Calculated values of the mean nearest-neighbour distance, density, formation energy and lattice parameter b are reported here for 7 crystals of space group Pmmn that contain nitrogen. All calculations used LDA as implemented in VASP.

<table>
<tr><th>crystal</th><th>mean nearest-neighbour distance (Å)</th><th>density (g/cm³)</th><th>formation energy (eV/atom)</th><th>b (Å)</th></tr>
<tr><td>ScAlN2</td><td>2.0601</td><td>4.3</td><td>−1.887</td><td>4.33</td></tr>
<tr><td>Ti2CN</td><td>2.0999</td><td>5.4</td><td>−1.594</td><td>4.22</td></tr>
<tr><td>YScN2</td><td>2.2679</td><td>5.4</td><td>−2.152</td><td>4.66</td></tr>
<tr><td>ScInN2</td><td>2.2223</td><td>6.7</td><td>−1.137</td><td>4.53</td></tr>
<tr><td>Zr2CN</td><td>2.2810</td><td>7.1</td><td>−1.605</td><td>4.58</td></tr>
<tr><td>Nb2CN</td><td>2.1760</td><td>8.3</td><td>−1.047</td><td>4.38</td></tr>
<tr><td>Hf2CN</td><td>2.2444</td><td>13.7</td><td>−1.686</td><td>4.51</td></tr>
</table>

A larger lattice parameter b is, for the most part, accompanied by a larger mean nearest-neighbour distance. The tendency does not hold for ScAlN2 compared with Ti2CN. Although the lattice parameter b of ScAlN2 is larger, 4.33 Å as opposed to 4.22 Å, its mean nearest-neighbour distance of 2.0601 Å is smaller than the 2.0999 Å of Ti2CN. Of all entries, the lattice parameter b is largest for YScN2, at 4.66 Å, and smallest for Ti2CN, at 4.22 Å.